Below are 12 crystals that contain lithium. Their mean nearest-neighbour distance and density come from SevenNet-l3i5 calculations run in SevenNet 0.13.0.

| crystal | mean nearest-neighbour distance (Å) | density (g/cm³) |
|---|---|---|
| LiFeS2O8 (C2/m) | 1.5613 | 2.9 |
| Li2Au3H6 (C2/m) | 1.7637 | 7.3 |
| Li4Ti2SiGeO10 (P-4m2) | 1.7926 | 3.3 |
| LiAlO2 (Cmmm) | 1.8258 | 2.5 |
| Li2ZnGeO4 (C2/m) | 1.9927 | 4.8 |
| Li2BrCl (P3m1) | 2.4354 | 2.3 |
| Na2LiS3 (Amm2) | 2.4426 | 2.0 |
| LiCoAs (P4/nmm) | 2.4593 | 5.4 |
| LiSbSeO (R3m) | 2.4631 | 5.2 |
| Li12AgHg3 (Pm-3m) | 2.8111 | 4.7 |
| LiIn (Fd-3m) | 2.9886 | 4.9 |
| KNaLi2Te2 (Pmma) | 3.0122 | 3.3 |

The mean nearest-neighbour distances do not follow the densities in any clear way in these data. The highest density in the set belongs to Li2Au3H6 at 7.3 g/cm³, the lowest to Na2LiS3 at 2.0 g/cm³.